## Computed ionisation energy, energy above the bulk and band gap: sheets that contain chlorine

We calculated the ionisation energy, energy above the bulk and band gap for 20 sheets that contain chlorine and collected the results in the table below. The method was rev-vdW-DF2, and the program was VASP.

```json
[
  {"crystal": "MgCl2", "form": "4 layers", "ionisation energy (eV)": 8.17, "energy above the bulk (J/m²)": 0.206, "band gap (eV)": 5.550},
  {"crystal": "ScAlCl6", "form": "single layer", "ionisation energy (eV)": 8.14, "energy above the bulk (J/m²)": 0.192, "band gap (eV)": 3.796},
  {"crystal": "WCl2O2", "form": "2 layers", "ionisation energy (eV)": 8.12, "energy above the bulk (J/m²)": 0.084, "band gap (eV)": 1.879},
  {"crystal": "CdCl2", "form": "2 layers", "ionisation energy (eV)": 8.12, "energy above the bulk (J/m²)": 0.199, "band gap (eV)": 3.613},
  {"crystal": "CaCl2", "form": "3 layers", "ionisation energy (eV)": 8.08, "energy above the bulk (J/m²)": 0.177, "band gap (eV)": 5.324},
  {"crystal": "Zn3CdCl8", "form": "single layer", "ionisation energy (eV)": 7.96, "energy above the bulk (J/m²)": 0.207, "band gap (eV)": 4.182},
  {"crystal": "ZnCl2", "form": "3 layers", "ionisation energy (eV)": 7.95, "energy above the bulk (J/m²)": 0.221, "band gap (eV)": 4.176},
  {"crystal": "BeCl2", "form": "3 layers", "ionisation energy (eV)": 7.77, "energy above the bulk (J/m²)": 0.269, "band gap (eV)": 5.843},
  {"crystal": "BiClO", "form": "2 layers", "ionisation energy (eV)": 7.65, "energy above the bulk (J/m²)": 0.393, "band gap (eV)": 2.639},
  {"crystal": "Mg3ICl5", "form": "single layer", "ionisation energy (eV)": 7.34, "energy above the bulk (J/m²)": 0.165, "band gap (eV)": 4.849},
  {"crystal": "NiCl2", "form": "4 layers", "ionisation energy (eV)": 6.64, "energy above the bulk (J/m²)": 0.246, "band gap (eV)": 0.852},
  {"crystal": "MnCdCl4", "form": "single layer", "ionisation energy (eV)": 6.56, "energy above the bulk (J/m²)": 0.200, "band gap (eV)": 1.886},
  {"crystal": "CoIrCl6", "form": "2 layers", "ionisation energy (eV)": 6.43, "energy above the bulk (J/m²)": 0.240, "band gap (eV)": 0.907},
  {"crystal": "MnCl2", "form": "3 layers", "ionisation energy (eV)": 6.41, "energy above the bulk (J/m²)": 0.214, "band gap (eV)": 1.456},
  {"crystal": "Ag2ReCl6", "form": "2 layers", "ionisation energy (eV)": 6.34, "energy above the bulk (J/m²)": 0.278, "band gap (eV)": 0.654},
  {"crystal": "MnNi2Cl6", "form": "2 layers", "ionisation energy (eV)": 6.27, "energy above the bulk (J/m²)": 0.235, "band gap (eV)": 0.472},
  {"crystal": "GeSnPCl", "form": "2 layers", "ionisation energy (eV)": 5.74, "energy above the bulk (J/m²)": 0.282, "band gap (eV)": 1.005},
  {"crystal": "Ge2NCl", "form": "2 layers", "ionisation energy (eV)": 5.70, "energy above the bulk (J/m²)": 0.284, "band gap (eV)": 0.914},
  {"crystal": "AgPb4ClO4", "form": "single layer", "ionisation energy (eV)": 5.61, "energy above the bulk (J/m²)": 0.463, "band gap (eV)": 2.657},
  {"crystal": "In2SbCl", "form": "single layer", "ionisation energy (eV)": 4.80, "energy above the bulk (J/m²)": 0.139, "band gap (eV)": 0.915}
]
```

As a rule, a higher ionisation energy went along with a larger band gap in this table. The rule was a tendency, and it had exceptions. Not all crystals followed this. Compared with AgPb4ClO4, NiCl2 had a higher ionisation energy, 6.64 eV against 5.61 eV, and still a smaller band gap, 0.852 eV against 2.657 eV.